The table below lists the ionisation energy, surface energy and electron affinity of 9 films that contain rhodium. All values were calculated with PBEsol using GPAW.

```
crystal            crystal structure    film  ionisation energy (eV)  surface energy (J/m²)  electron affinity (eV)
Rb2LiRhCl6(10-10)              P-3m1   6.0 Å                    5.16                    0.1                     3.5
Cs4CuRhC4(11-20)               P-3m1   8.4 Å                    2.02                    0.3                     1.4
RhSbS(001)                     P2_13   6.0 Å                    4.82                    1.1                     4.5
RhAgO2(10-10)               P6_3/mmc  10.6 Å                    4.73                    1.1                     4.7
RhPSe(001)                     P2_13  11.6 Å                    5.04                    1.3                     4.9
LaRhO3(001)                     Pnma   5.4 Å                    4.34                    1.3                     4.2
CuRhO2(11-20)                   R-3m   9.2 Å                    4.60                    1.4                     4.6
Rh2O3(0001)                     R-3c   6.9 Å                    4.88                    1.5                     4.6
RhO2(001)                     rutile   6.2 Å                    5.44                    2.0                     5.3
```

A tendency is seen for the electron affinity to increase with the surface energy: crystals with a higher surface energy mostly show a larger electron affinity. An exception is provided by Rh2O3(0001) and RhPSe(001). The surface energy is higher for Rh2O3(0001), at 1.5 J/m² compared with 1.3 J/m², yet the electron affinity of Rh2O3(0001) is smaller, at 4.6 eV compared with 4.9 eV. Another deviation is observed for LaRhO3(001) and RhAgO2(10-10). Of the two, the higher surface energy belongs to LaRhO3(001), at 1.3 J/m² against 1.1 J/m², whereas the electron affinity of LaRhO3(001) is smaller, at 4.2 eV against 4.7 eV. The electron affinity ranges from 1.4 eV for Cs4CuRhC4(11-20) to 5.3 eV for RhO2(001). The 5 crystals that contain oxygen have a mean electron affinity of 4.7 eV, while the mean for the remaining crystals is 3.6 eV.